Here are 10 films that contain tellurium with their ionisation energy, electron affinity and band gap. Every value comes from an LDA calculation in PySCF 2.15.1. The atoms sit where a prior PBEsol relaxation put them.

| crystal | crystal structure | film | ionisation energy (eV) | electron affinity (eV) | band gap (eV) |
|---|---|---|---|---|---|
| Hg2Pb3Te5(11-20) | – | 11 Å, Hg at the surface | 5.039 | 4.87 | 0.17 |
| Sn3Te2S(10-10) | P-3m1 | 7.5 Å | 5.149 | 4.71 | 0.44 |
| Ge2SnTe2Se(010) | Cm | 6.3 Å | 4.798 | 4.49 | 0.31 |
| Hg2TeSe(110) | – | 9 Å, Te at the surface | 4.910 | 4.42 | 0.49 |
| GeSn4Te2S3(010) | R3m | 6.2 Å | 4.790 | 4.31 | 0.48 |
| SnPb4Te4Se(11-20) | R3m | 9.1 Å | 4.908 | 4.20 | 0.70 |
| PbTe(001) | rock salt | 9.7 Å | 4.833 | 4.07 | 0.76 |
| CdHgTeS(11-20) | R3m | 4.4 Å | 5.511 | 3.91 | 1.60 |
| CdTe(10-10) | wurtzite | 7.9 Å | 5.173 | 3.73 | 1.45 |
| Li2Te(111) | antifluorite | 7.4 Å | 4.945 | 1.81 | 3.13 |

As the band gap goes up, the electron affinity mostly goes down. Take Sn3Te2S(10-10) and Ge2SnTe2Se(010): the band gap is larger for Sn3Te2S(10-10) (0.44 eV against 0.31 eV), but the electron affinity is larger (4.71 eV against 4.49 eV). The largest electron affinity belongs to Hg2Pb3Te5(11-20), at 4.87 eV, and the smallest electron affinity to Li2Te(111), at 1.81 eV.